Using rVV10 calculations run in VASP, the densities of states near the Fermi level were determined for 9 crystals that contain silicon. The results are shown below. Before these calculations, the structures were relaxed with a different method, PBE. The mean atomic mass given in the table is not a calculated result but follows directly from the chemical formula.

| crystal | structure | DOS within 0.2 eV of the Fermi level (states/eV per atom) | mean atomic mass (u) |
|---|---|---|---|
| LaMnSi | P4/nmm | 0.72 | 73.98 |
| TiCr2Si6 | C222 | 0.58 | 35.60 |
| MoSiC2 | P6_3mc | 0.44 | 37.01 |
| HfSi | Pnma | 0.22 | 103.29 |
| Ni3PtSi2Ge2 | P4mm | 0.33 | 71.57 |
| PtSi | Pnma | 0.24 | 111.58 |
| Pt2Si3 | P6_3/mmc | 0.32 | 94.88 |
| Ti3Co3Si2Ge | P-62m | 0.78 | 49.91 |
| NbSiC2 | P6_3mc | 0.43 | 36.25 |

The density of states near the Fermi level ranges from 0.22 states/eV per atom for HfSi to 0.78 states/eV per atom for Ti3Co3Si2Ge. The mean atomic mass and the density of states near the Fermi level broadly move in opposite directions. Where the mean atomic mass is higher, the density of states near the Fermi level is usually lower. The trend does not hold for every pair. For LaMnSi the mean atomic mass is 73.98 u, higher than the 36.25 u of NbSiC2, but the density of states near the Fermi level of LaMnSi is 0.72 states/eV per atom, which is higher than the 0.43 states/eV per atom found for NbSiC2.